Using MACE-MPA-0 as implemented in MACE, we computed the mean nearest-neighbour distance and formation energy of 15 crystals of two elements. The table below summarizes these values. The mean atomic mass in the table is not a calculated result, but follows directly from the chemical formula.

```
crystal   structure  mean nearest-neighbour distance (Å)  formation energy (eV/atom)  mean atomic mass (u)
WB4            Immm                                1.900                     −0.0526                    45
NiCu           Fdd2                                2.498                      0.0377                    61
GdNi5        P6/mmm                                2.499                     −0.3141                    75
ZrCo      CsCl type                                2.766                     −0.2826                    75
Ca3Ag8        Im-3m                                2.915                     −0.2323                    89
NiCu2          Immm                                2.527                      0.0250                    62
NiCu        WC type                                2.511                      0.0268                    61
NbN        P6_3/mmc                                2.214                     −0.9973                    53
SrBi3    Cu3Au type                                3.593                     −0.4598                   179
Mn3Si      P6_3/mmc                                2.470                     −0.2954                    48
HfCd3        I4/mmm                                3.060                      0.0575                   129
Ta3Mo5         Pmmm                                2.760                     −0.1125                   128
CoAs           Pnma                                2.309                     −0.2969                    67
AgPt             Pm                                2.813                     −0.0097                   151
SiGe7            R3                                2.485                      0.1524                    67
```

Of all the entries, SrBi3 reaches the largest mean nearest-neighbour distance, 3.593 Å, whereas WB4 shows the smallest, 1.900 Å. Crystals with a higher mean atomic mass tend to have a larger mean nearest-neighbour distance as well. Compare CoAs with NiCu (Fdd2). The mean atomic mass is higher for CoAs (67 u against 61 u), but the mean nearest-neighbour distance of CoAs is smaller (2.309 Å against 2.498 Å). The same kind of exception also appears for SiGe7 and NiCu (WC type), where the higher mean atomic mass belongs to SiGe7 (67 u against 61 u) and yet the mean nearest-neighbour distance of SiGe7 is smaller, at 2.485 Å compared with 2.511 Å for NiCu (WC type).